**Summary of effective hole mass and band gap across crystals that contain phosphorus**

I've put the effective hole mass and band gap of 15 crystals that contain phosphorus into the table below. The figures come from PBEsol calculations run in Quantum ESPRESSO. The crystal structures themselves come from an earlier relaxation with PBE. I worked out the mean atomic mass from each formula, so it isn't a product of the calculations.

```
crystal     structure  hole mass (mₑ)  band gap (eV)  mean atomic mass (u)
Ga3As2P          P3m1            0.08           0.45                    65
GaInP2            R3m            0.13           0.45                    62
Al6Sb3As2P         Cm            0.19           0.32                    59
Al6Sb3AsP2         Cm            0.20           0.31                    55
GaIn2BP4        P-4m2            0.15           0.36                    54
Al3SbAsP         P3m1            0.23           0.51                    51
ScInPN           P3m1            0.31           0.72                    51
Al2Ga3InP6         Pm            0.26           1.39                    47
Al3As2P          P3m1            0.26           1.30                    44
B3SbAsP          P3m1            0.26           0.46                    43
Al5As3P2          R3m            0.27           1.28                    42
Al4AsP3           R3m            0.33           1.22                    34
B4P3N           P-43m            0.27           0.48                    19
KPH2           P2_1/m            0.69           1.97                    18
B4PN3           P-43m            0.42           1.59                    15
```

The effective hole mass ranges from 0.08 mₑ for Ga3As2P up to 0.69 mₑ for KPH2. On the whole, crystals with a larger effective hole mass have a lower mean atomic mass, though not without exceptions. ScInPN goes against this: its effective hole mass is larger than that of B3SbAsP (0.31 mₑ against 0.26 mₑ), yet its mean atomic mass is higher (51 u against 43 u). If you take the 4 crystals that contain gallium, their mean effective hole mass comes to 0.15 mₑ, against 0.31 mₑ for the remainder.

The band gaps from PBEsol are typically on the low side compared with measurements.